**Point defects in crystals that contain indium: change in volume per atom, distance to the site's neighbours and maximum gap near the Fermi level**

Calculated values of the change in volume per atom, distance to the site's neighbours and maximum gap near the Fermi level for 9 point defects in crystals that contain indium are collected in the table. The calculations used PBE in the unnamed code.

\begin{tabular}{lrrrrr}
\hline
crystal & crystal structure & defect & change in volume (\%) & mean distance to neighbours (Å) & max. gap near the Fermi level (eV) \\
\hline
Ga3InO6 & Cm & 16.7\% Si & 0.823 & 1.6721 & 1.61 \\
Ga4In3As2P5 & Cm & 11.1\% Sn & 0.848 & 2.6123 & 0.40 \\
InTlP2S7 & C2 & 25\% Ge & 3.821 & 2.2485 & 1.04 \\
Al2GaInAsP3 & Cm & Zn-doped, cell of 48 atoms & -0.123 & 2.4043 & 1.16 \\
AlInP2 & R3m & Zn-doped, cell of 52 atoms & -1.091 & 2.3823 & 1.36 \\
GaIn3O6 & R3 & F-doped, cell of 40 atoms & 1.593 & 2.3206 & 0.95 \\
Sc4In3N7 & C2/m & Sn-doped, cell of 28 atoms & -0.187 & 2.2564 & 1.39 \\
GaInN2 & R-3m & Pb-doped, cell of 28 atoms & 2.491 & 2.4064 & 0.30 \\
GaIn2P3 & Imm2 & Sn-doped, cell of 30 atoms & 1.051 & 2.6041 & 0.51 \\
\hline
\end{tabular}

In most cases, a crystal with a larger maximum gap near the Fermi level has a smaller change in volume per atom. Compare InTlP2S7 with 25% Ge with Ga4In3As2P5 with 11.1% Sn. The maximum gap near the Fermi level of InTlP2S7 with 25% Ge is larger (1.04 eV against 0.40 eV), while its change in volume per atom is larger (3.821 % against 0.848 %). Looking at the change in volume per atom column, the largest value belongs to InTlP2S7 with 25% Ge (3.821 %) and the smallest to Zn-doped AlInP2 (-1.091 %).